**Crystals that contain tin: mean nearest-neighbour distance, formation energy and shear modulus**

For 10 crystals that contain tin, the mean nearest-neighbour distance, formation energy and shear modulus listed here come from calculations with SevenNet-0, carried out in SevenNet. The mean atomic mass does not come from the calculations at all but simply from the composition in the formula.

```
crystal        structure  mean nearest-neighbour distance (Å)  formation energy (eV/atom)  shear modulus (GPa)  mean atomic mass (u)
MgSi2Ge2Sn3N8         P1                                1.893                      -0.319                 45.4                  43.4
CoNi2Sn6          I4/mmm                                2.698                      -0.164                 19.9                  98.7
Si10GeSn4C            Cm                                2.297                       0.217                 23.1                  52.5
MnCo2Sn3            Imma                                2.626                      -0.101                 36.3                  88.2
Zn4Sn4Sb2AsP5         P1                                2.474                      -0.159                 17.7                  75.6
Mg2SiSnSb4           I-4                                2.706                      -0.100                 10.0                  85.3
Si5Sn7                Cm                                2.550                       0.149                 13.4                  80.9
Al2Ga2SnO8          C2/m                                1.887                      -2.281                 69.6                  33.9
BaSrTiSnO6          Pmmm                                2.175                      -2.688                 89.8                  48.8
Cd4SiSnO8           C2/m                                1.999                      -1.485                 38.6                  51.7
```

As a rule, crystals with a higher formation energy here have a lower shear modulus, though the pattern is not without exceptions. Not every crystal follows suit. Although Si10GeSn4C exceeds Zn4Sn4Sb2AsP5 in formation energy, with 0.217 eV/atom against -0.159 eV/atom, its shear modulus of 23.1 GPa is higher than that of Zn4Sn4Sb2AsP5, which is 17.7 GPa. The 3 crystals in the table that contain oxygen have a mean shear modulus of 66.0 GPa, compared with 23.7 GPa for the rest.